Listed in this table are 10 crystals of space group P31m, together with their longitudinal speed of sound, minimum optical phonon frequency and lattice parameter c. All values were calculated with PBE using the unnamed code.

```
crystal        longitudinal speed of sound (km/s)  min. optical phonon at Γ (cm⁻¹)  c (Å)
Al5GaN6                                      9.69                              202   5.06
Al5InN6                                      8.91                              168   5.15
ScAl2In3N6                                   6.63                              130   5.49
Al5GaP6                                      7.44                               98   6.39
Al6As3P2N                                    6.71                               96   6.27
Mg6Te2SeS3                                   4.70                               66   6.90
Zn6Te2SeS3                                   4.34                               54   6.66
Zn3Cd3TeSe3S2                                3.86                               43   6.91
In6SbAs2P3                                   4.09                               43   7.13
Cd6Te2SeS3                                   3.52                               35   7.18
```

The longitudinal speed of sound generally increases with the minimum optical phonon frequency. Where the minimum optical phonon frequency is higher, the longitudinal speed of sound is for the most part higher too. The tendency does not hold for ScAl2In3N6 and Al5GaP6. With a minimum optical phonon frequency of 130 cm⁻¹, ScAl2In3N6 lies above Al5GaP6 at 98 cm⁻¹, yet the longitudinal speed of sound of ScAl2In3N6 is lower, with 6.63 km/s against 7.44 km/s. The values of longitudinal speed of sound lie between 3.52 km/s, found for Cd6Te2SeS3, and 9.69 km/s, found for Al5GaN6.